The table below lists the maximum zone-centre phonon frequency without LO shift, formation energy and volume per atom of 17 crystals of space group P3m1, all calculated with PBE+D3(BJ) in VASP.

| crystal | max. phonon at Γ, no LO shift (cm⁻¹) | formation energy (eV/atom) | volume per atom (Å³) |
|---|---|---|---|
| LaInTe3 | 180.58 | -0.83 | 37.05 |
| ZnHgSbI | 205.25 | -0.17 | 33.35 |
| In4Te2SeS | 229.28 | -0.37 | 31.57 |
| ZnHgAsI | 232.58 | -0.22 | 29.28 |
| Ga2SbAs | 250.46 | -0.16 | 25.84 |
| SiPbP2 | 525.93 | 0.08 | 25.34 |
| GaIn3S4 | 308.82 | -0.60 | 25.08 |
| MgZnAsCl | 305.90 | -0.69 | 24.05 |
| Zn2PBr | 353.19 | -0.40 | 23.42 |
| Al2SeS | 478.82 | -0.78 | 22.93 |
| ZrHfSn2S8 | 357.39 | -1.10 | 22.30 |
| ScInCS | 615.50 | -0.36 | 20.48 |
| CdSiS3 | 477.62 | -0.37 | 19.04 |
| ZrAg2WS4 | 425.01 | -0.71 | 18.16 |
| LaAlO3 | 717.90 | -2.84 | 13.24 |
| GdAlO3 | 732.41 | -2.99 | 12.31 |
| TiAlO3 | 765.91 | -2.83 | 10.70 |

As a rule of thumb for this table, the maximum zone-centre phonon frequency without LO shift is lower in crystals whose volume per atom is larger. Not every pair fits. SiPbP2 has a volume per atom of 25.34 Å³ and ZrHfSn2S8 one of 22.30 Å³, so the volume per atom of SiPbP2 is larger, but the maximum zone-centre phonon frequency without LO shift of SiPbP2 is higher: 525.93 cm⁻¹, compared with 357.39 cm⁻¹ for ZrHfSn2S8. The maximum zone-centre phonon frequency without LO shift spans from 180.58 cm⁻¹ for LaInTe3 to 765.91 cm⁻¹ for TiAlO3.

Calculations of this kind do not show whether all of these crystals can actually be made, and some of them exist only on paper.